For 16 crystals of space group P3m1 that contain sulfur, the band gap and volume per atom were obtained from r2SCAN calculations in VASP and are collected in the following table.

| crystal | band gap (eV) | volume per atom (Å³) |
|---|---|---|
| Mg3Se2S | 3.37 | 24.936 |
| ZnCd3S4 | 1.67 | 23.982 |
| Be2CdHgS4 | 1.22 | 19.679 |
| Ca3SiS | 1.07 | 28.476 |
| HgPb2Te2S | 0.80 | 39.201 |
| Be2Hg2SeS3 | 0.78 | 20.600 |
| MgPb2Se2S | 0.65 | 25.440 |
| MgZn2Se2S | 0.34 | 18.431 |
| CoPd3Te2SeS | 0.00 | 18.657 |
| Zn2HgTeS2 | 0.00 | 24.346 |
| NaCu4Se3S | 0.00 | 18.727 |
| Cu2TeS | 0.00 | 20.650 |
| CdHgTeS | 0.00 | 30.407 |
| Zn3HgTe2S2 | 0.00 | 25.482 |
| Hg6Te3Se2S | 0.00 | 31.961 |
| Zn2Hg2TeS3 | 0.00 | 24.835 |

No clear relation between the volume per atom and the band gap is apparent in this table. The volume per atom ranges from 18.431 Å³ for MgZn2Se2S to 39.201 Å³ for HgPb2Te2S. For Mg3Se2S and Zn2Hg2TeS3, the volume per atom is practically identical, at 24.936 Å³ and 24.835 Å³, whereas the band gap differs markedly, at 3.37 eV and 0.00 eV.